Calculated values of density and mean nearest-neighbour distance for crystals of space group I4/mmm that contain selenium

In the table that follows, 9 crystals of space group I4/mmm that contain selenium are listed together with their density and mean nearest-neighbour distance. These values were not measured but calculated, with LDA in SIESTA 5.4.2. Unlike the other columns, the mean atomic mass was not calculated but taken from the chemical formula.

| crystal | density (g/cm³) | mean atomic mass (u) | mean nearest-neighbour distance (Å) |
|---|---|---|---|
| HgSe | 10.4 | 140 | 2.7664 |
| HgPb4Se5 | 8.8 | 142 | 2.9003 |
| CdPb4Se5 | 8.2 | 134 | 2.8877 |
| InSe | 6.7 | 97 | 2.6682 |
| SnSe | 6.3 | 99 | 2.9630 |
| GaSe | 6.2 | 74 | 2.5056 |
| BaSe2 | 5.4 | 98 | 2.7347 |
| AlSe | 4.5 | 53 | 2.4916 |
| Mg8Se5S3 | 3.7 | 43 | 2.6531 |

In most cases, a crystal with a larger mean nearest-neighbour distance than another also had a higher mean atomic mass. An exception was found in SnSe and HgSe. Although the mean nearest-neighbour distance was larger for SnSe (2.9630 Å) than for HgSe (2.7664 Å), the mean atomic mass of SnSe was lower: 99 u against 140 u. The series AlSe 2.4916 Å, GaSe 2.5056 Å, InSe 2.6682 Å showed a steady rise of the mean nearest-neighbour distance as one element was replaced by the next one down its group.